**Results for crystals of space group P-6m2: elastic constant C33 and shear modulus**

Each of the 16 crystals of space group P-6m2 in the table was calculated with MACE-MPA-0+D3(BJ) in MACE, and the rows give the resulting elastic constant C33 and shear modulus.

| crystal | C33 (GPa) | shear modulus (GPa) |
|---|---|---|
| Al2TeSe | 32.0 | 15 |
| GaInSeS | 32.2 | 16 |
| GaInTeSe | 48.1 | 14 |
| In2SeS | 52.5 | 20 |
| WMoTe4 | 54.8 | 28 |
| WMoTe2S2 | 59.3 | 31 |
| Y2GaInSe6 | 78.6 | 12 |
| WMoSe4 | 79.5 | 38 |
| Y2GaInS6 | 100.0 | 17 |
| B2PN | 113.7 | 50 |
| AlGaIn2Se6 | 116.5 | 15 |
| Sc2ZnSnO6 | 178.0 | 29 |
| Lu2GaBiO6 | 185.0 | 46 |
| Lu2GaInO6 | 214.2 | 66 |
| Hf2SO | 312.0 | 40 |
| ScAlAg2O4 | 394.3 | 56 |

No crystal here exceeds ScAlAg2O4 in elastic constant C33, which reaches 394.3 GPa, and none falls below Al2TeSe, which comes to 32.0 GPa. In most pairs of crystals, the one with the higher shear modulus also has the higher elastic constant C33. The tendency does not hold for WMoTe2S2 compared with AlGaIn2Se6. With 31 GPa its shear modulus is higher than the 15 GPa of AlGaIn2Se6, while its elastic constant C33 of 59.3 GPa is lower than 116.5 GPa.